## A table of lattice parameters a for crystals of space group P-6m2 that contain nitrogen

For 8 crystals of space group P-6m2 that contain nitrogen, the following table gives the lattice parameters a as calculated with PBE+D3 in Quantum ESPRESSO. The mean atomic mass is fixed by the formula, so it is not a calculated result like the rest.

| crystal | a (Å) | mean atomic mass (u) |
|---|---|---|
| AlBSbN | 3.4730 | 43.39 |
| Al2B2AsPN2 | 3.2135 | 26.19 |
| AlBN2 | 2.8734 | 16.45 |
| InBSbN | 3.6489 | 65.35 |
| AlBAsN | 3.2606 | 31.68 |
| AlBPN | 3.1653 | 20.69 |
| GaBPN | 3.2077 | 31.38 |
| GaBSbN | 3.5073 | 54.08 |

- As a rule of thumb, the lattice parameter a tends to be larger where the mean atomic mass is higher. There are exceptions.
- Not all crystals follow this pattern. The mean atomic mass is higher for GaBPN (31.38 u) than for Al2B2AsPN2 (26.19 u), whereas the lattice parameter a of GaBPN (3.2077 Å) is smaller than that of Al2B2AsPN2 (3.2135 Å).
- With only one element changing down its group, the lattice parameter a climbs steadily: AlBPN 3.1653 Å, AlBAsN 3.2606 Å, AlBSbN 3.4730 Å.